## Computed maximum atomic spin moments for a set of crystals of four elements

Calculated values of the maximum atomic spin moments are presented for 8 crystals of four elements. The calculations were carried out with FLEUR MaX-R8.1 at the PBEsol level. The geometries used here were obtained from earlier relaxations with PBE+D3(BJ). Values of the mean atomic mass are derived from the formula rather than from the calculations.

| crystal | structure | mean atomic mass (u) | max. spin moment of an atom (μB) |
|---|---|---|---|
| VSnSeS3 | P3m1 | 57.5 | 1.08 |
| ReMoSeS3 | P3m1 | 76.2 | 0.00 |
| V2Te2SeS | P3m1 | 78.0 | 0.71 |
| TaReW2S8 | P-6m2 | 82.6 | 0.34 |
| ReWSeS3 | P3m1 | 90.9 | 0.00 |
| VWTe2S2 | P-6m2 | 92.4 | 0.65 |
| PrBiTe2Cl2 | P4mm | 112.7 | 2.04 |
| Re2TeSe2S | P3m1 | 115.0 | 0.28 |

The mean atomic mass and the maximum atomic spin moment do not appear to be related in any systematic way here. Among the 4 crystals that contain rhenium, the mean maximum atomic spin moment is 0.16 μB. The remaining crystals have a mean of 1.12 μB.